Mean nearest-neighbour distance and effective hole mass computed for crystals that contain rubidium

The table below gives the mean nearest-neighbour distance and effective hole mass of 9 crystals that contain rubidium. All values come from LDA calculations carried out in SIESTA.

```
crystal,structure,mean nearest-neighbour distance (Å),hole mass (mₑ)
Rb2TeBr3Cl3,Fmm2,2.83,1.1
Rb2NbVO6,Fm-3m,2.08,1.4
Rb2TeBrCl5,I4mm,2.78,1.3
RbLiS,P4/nmm,2.74,1.0
RbInS2,I-42d,2.65,0.7
RbH,rock salt,2.90,0.7
RbNaPb2Br6,P4/mmm,3.13,0.1
Rb3Ge3I6BrCl2,Cm,2.85,0.1
Rb3TaNb2O9,Cm,2.10,1.8
```

As a rule, though not without exception, the crystals with the larger effective hole mass show the smaller mean nearest-neighbour distance. Rb2TeBr3Cl3 and RbInS2 depart from the trend. With an effective hole mass of 1.1 mₑ, Rb2TeBr3Cl3 exceeds RbInS2 (0.7 mₑ), yet the mean nearest-neighbour distance of Rb2TeBr3Cl3, 2.83 Å, is larger than that of RbInS2, 2.65 Å.